## Volume per atom, Debye temperature and longitudinal speed of sound of crystals of space group P4/mmm

For 17 crystals of space group P4/mmm, the volume per atom, Debye temperature and longitudinal speed of sound were calculated with PET-OMat-S using UPET, and the results are collected below.

| crystal | volume per atom (Å³) | elastic Debye temperature (K) | longitudinal speed of sound (km/s) |
|---|---|---|---|
| HgPbSeS | 25.936 | 178 | 3.055 |
| Ta5Mo3 | 17.181 | 256 | 4.458 |
| CuIr | 13.362 | 288 | 4.380 |
| Mn2Pd5Pt | 15.056 | 289 | 4.332 |
| Li3Sb | 18.336 | 304 | 4.256 |
| Ti3TaCu2 | 15.649 | 314 | 4.880 |
| Ga2Co | 14.646 | 360 | 4.930 |
| CoIrSi4 | 14.216 | 372 | 5.769 |
| MnFe6Pt | 12.047 | 379 | 4.958 |
| Fe2Co5Ni | 11.074 | 391 | 5.290 |
| FeCo2Ni | 11.011 | 459 | 5.690 |
| CoRuSi2 | 11.765 | 509 | 6.729 |
| BaCaMn2O6 | 11.923 | 516 | 6.263 |
| K2IrMoO6 | 12.425 | 563 | 6.856 |
| HfTiN2 | 10.778 | 569 | 6.769 |
| NaVSO2 | 13.723 | 652 | 8.047 |
| ScTiN2 | 10.532 | 871 | 9.592 |

As a rule, the Debye temperature and the longitudinal speed of sound go up together here, though not in every case. It does not hold for Li3Sb and Ta5Mo3. Here the crystal with the higher Debye temperature, Li3Sb (304 K against 256 K), is also the one whose longitudinal speed of sound is lower (4.256 km/s against 4.458 km/s).